# Point defects in crystals that contain molybdenum: distance to the site's neighbours and change in volume per atom

Listed below are 8 point defects in crystals that contain molybdenum, each with its distance to the site's neighbours and change in volume per atom, all calculated with r2SCAN+rVV10 as implemented in the unnamed code.

```
crystal       crystal structure                      defect  mean distance to neighbours (Å)  change in volume (%)
MoTe2                  P6_3/mmc  Sc-doped, cell of 24 atoms                           2.8364                  2.48
W2Mo2Te5Se2S                 Cm  Sb-doped, cell of 24 atoms                           2.7674                 -0.22
Mo3Se4                      R-3  Ti-doped, cell of 28 atoms                           2.7517                  1.05
TiNb2Mo3                 P4/mmm  Cr-doped, cell of 24 atoms                           2.7014                 -1.58
ReMo3S8                    Pmm2                    12.5% Br                           2.6705                  2.77
Mo4Se3S5                   P3m1                      20% As                           2.5673                 -0.04
TaMoS4                    P-6m2                    14.3% Sb                           2.5622                  1.30
Mo5Si3                   I4/mcm                       10% V                           2.4935                 -1.27
```

At the extremes of the table are Sc-doped MoTe2, whose distance to the site's neighbours of 2.8364 Å is the largest distance to the site's neighbours listed, and Mo5Si3 with 10% V, whose distance to the site's neighbours of 2.4935 Å is the smallest distance to the site's neighbours. The table offers no clear connection between the change in volume per atom of a crystal and its distance to the site's neighbours.